In this experiment 17 crystals of space group P-3m1 were calculated with PBE in VASP 6.6.1, and their densities are set out below. Mean atomic masses were obtained from the formulae rather than computed.

| crystal | mean atomic mass (u) | density (g/cm³) |
|---|---|---|
| Be2B3 | 10 | 2.08 |
| Mg2B3 | 16 | 2.15 |
| Al2B2N | 18 | 3.28 |
| Li2Si3 | 20 | 2.26 |
| LiAl3O | 21 | 2.58 |
| Al3Ga3N2 | 40 | 4.96 |
| Ti3Ge2 | 58 | 5.31 |
| Y3NbO2 | 65 | 5.32 |
| GaAs2 | 73 | 4.91 |
| Sb3O2 | 79 | 6.64 |
| La2AlF | 81 | 5.54 |
| PbF2 | 82 | 5.85 |
| GaHgP2 | 83 | 7.13 |
| Os2C3 | 83 | 13.12 |
| MgCd3Se4 | 85 | 5.93 |
| W3C2 | 115 | 16.23 |
| Ta3Bi2I3 | 168 | 9.23 |

Sorting the table by mean atomic mass shows the density increasing for the most part. GaAs2 and Ti3Ge2 do not fit the pattern. With 73 u, GaAs2 has a higher mean atomic mass than Ti3Ge2 with 58 u, yet the density of GaAs2 (4.91 g/cm³) is lower than that of Ti3Ge2 (5.31 g/cm³).

Although its atoms are heavier, GaAs2 is the less dense of the two because they take up more room, with a volume per atom of 24.7 Å³ against 18.1 Å³ for Ti3Ge2. The same holds for PbF2 relative to Sb3O2. Its mean atomic mass is higher (82 u against 79 u), while its density is lower (5.85 g/cm³ against 6.64 g/cm³). Because the atoms of PbF2 take up more room than those of Sb3O2, at 23.2 Å³ compared with 19.9 Å³, PbF2 is the less dense of the two in spite of its heavier atoms. The 3 crystals that contain boron have a mean density of 2.50 g/cm³, the remainder one of 6.79 g/cm³. The highest density belongs to W3C2 (16.23 g/cm³) and the lowest to Be2B3 (2.08 g/cm³).

As a rule, PBE yields volumes slightly above the measured values, with densities slightly below them.